**Computed mean nearest-neighbour distance and density of states near the Fermi level for a set of crystals of space group C2/m**

We calculated the mean nearest-neighbour distance and density of states near the Fermi level of 11 crystals of space group C2/m with PBE, using VASP 6.6.1, and collect the results in the table below.

| crystal | mean nearest-neighbour distance (Å) | DOS within 0.2 eV of the Fermi level (states/eV per atom) |
|---|---|---|
| CrMoB8 | 1.83 | 0.107 |
| Si4Sn | 2.49 | 0.201 |
| Si2Pb | 2.47 | 0.095 |
| Ni2Rh3 | 2.59 | 1.763 |
| SnO | 2.21 | 0.165 |
| CrCoB8 | 1.79 | 0.337 |
| Cu2Pd5 | 2.67 | 1.255 |
| Zn2Al5 | 2.81 | 0.379 |
| W2As3 | 2.54 | 0.379 |
| In2Ni3Sn2 | 2.61 | 0.603 |
| NiPdTe4 | 2.63 | 0.517 |

Among the crystals considered, Zn2Al5 has the largest mean nearest-neighbour distance (2.81 Å), whereas CrCoB8 has the smallest mean nearest-neighbour distance (1.79 Å). In general, the density of states near the Fermi level increases with the mean nearest-neighbour distance, so that a larger mean nearest-neighbour distance mostly goes along with a higher density of states near the Fermi level.

Comparing Zn2Al5 and Ni2Rh3 shows a deviation from this behaviour, since Zn2Al5 combines a larger mean nearest-neighbour distance (2.81 Å against 2.59 Å) with a density of states near the Fermi level that is lower (0.379 states/eV per atom against 1.763 states/eV per atom). Ni2Rh3 and NiPdTe4 have nearly the same mean nearest-neighbour distance (2.59 Å and 2.63 Å) but clearly different values of the density of states near the Fermi level (1.763 states/eV per atom and 0.517 states/eV per atom).